### Computed values for crystals of three elements: elastic constant C33 and elastic constant C11

For each of 12 crystals of three elements, the table gives the elastic constant C33 and elastic constant C11 as calculated with SevenNet-l3i5 in SevenNet.

\begin{tabular}{lrr}
\hline
crystal & C33 (GPa) & C11 (GPa) \\
\hline
MgZnF4 (P-42\_1m) & 178.26 & 118 \\
InFe6Si (R-3m) & 255.45 & 264 \\
CaSiB12 (P4/mmm) & 350.95 & 328 \\
Al2InSb3 (P3m1) & 65.73 & 67 \\
ScCdGe (P6\_3mc) & 84.81 & 103 \\
MoTeO6 (P4mm) & 315.52 & 293 \\
CaZrO3 (P4mm) & 77.72 & 216 \\
FeNiPt (P3m1) & 358.40 & 305 \\
HfVN2 (P4/mmm) & 528.66 & 412 \\
MnCo9Pt2 (P-3m1) & 374.67 & 358 \\
Al2Cu2Rh (R3m) & 253.91 & 210 \\
TiCo6Si6 (P6/mmm) & 510.82 & 289 \\
\hline
\end{tabular}

The highest elastic constant C11 in the table belongs to HfVN2, at 412 GPa, and the lowest to Al2InSb3, at 67 GPa. Where the elastic constant C33 is higher, the elastic constant C11 is generally higher too. TiCo6Si6 is an exception: its elastic constant C33 is higher than that of CaSiB12 (510.82 GPa against 350.95 GPa), yet its elastic constant C11 is lower (289 GPa against 328 GPa).